Below are 13 films with (11-20) faces. For each, the minimum direct gap, electron affinity and ionisation energy were calculated. The calculations used r2SCAN in GPAW 26.7.0. The structures used here come from an earlier relaxation with PBEsol.

\begin{tabular}{lrrrrr}
\hline
crystal & crystal structure & film & minimum direct gap (eV) & electron affinity (eV) & ionisation energy (eV) \\
\hline
Al3GaO6(11-20) & R-3 & 9.7 Å & 3.82 & 3.9 & 7.746 \\
Na3YCl6(11-20) & R-3 & 14.1 Å & 5.15 & 2.2 & 7.345 \\
GaAs(11-20) & wurtzite & 4.0 Å & 2.05 & 3.7 & 5.756 \\
Al3As2P(11-20) & P3m1 & 9.9 Å & 1.32 & 4.6 & 5.726 \\
Ga3AsP2(11-20) & P3m1 & 3.9 Å & 2.31 & 3.7 & 5.719 \\
In3As2P(11-20) & P3m1 & 4.2 Å & 1.99 & 3.5 & 5.392 \\
GaInBP3(11-20) & P3m1 & 7.5 Å & 1.27 & 4.2 & 5.305 \\
GaIn2As3(11-20) & P3m1 & 8.4 Å & 1.31 & 3.9 & 5.180 \\
Si2Ge5C(11-20) & P3m1 & 3.8 Å & 0.76 & 4.4 & 5.155 \\
Al2CO(11-20) & R3m & 9.7 Å & 0.48 & 4.5 & 5.007 \\
Al2GaSb3(11-20) & – & 9 Å, Sb at the surface & 1.34 & 4.1 & 4.994 \\
Ge(11-20) & P6\_3/mmc & 10.0 Å, H-capped & 1.54 & 3.2 & 4.640 \\
CdSnTeSe(11-20) & R3m & 8.5 Å & 1.19 & 3.8 & 4.632 \\
\hline
\end{tabular}

- Crystals with a larger minimum direct gap mostly have a higher ionisation energy as well.
- Check Ge(11-20) and GaInBP3(11-20) for yourself. Ge(11-20) has the larger minimum direct gap (1.54 eV, against 1.27 eV for GaInBP3(11-20)), yet its ionisation energy (4.640 eV) is lower than that of GaInBP3(11-20) (5.305 eV).
- For Na3YCl6(11-20), the minimum direct gap is 5.15 eV. No other crystal here reaches that. At the other end stands Al2CO(11-20), with 0.48 eV.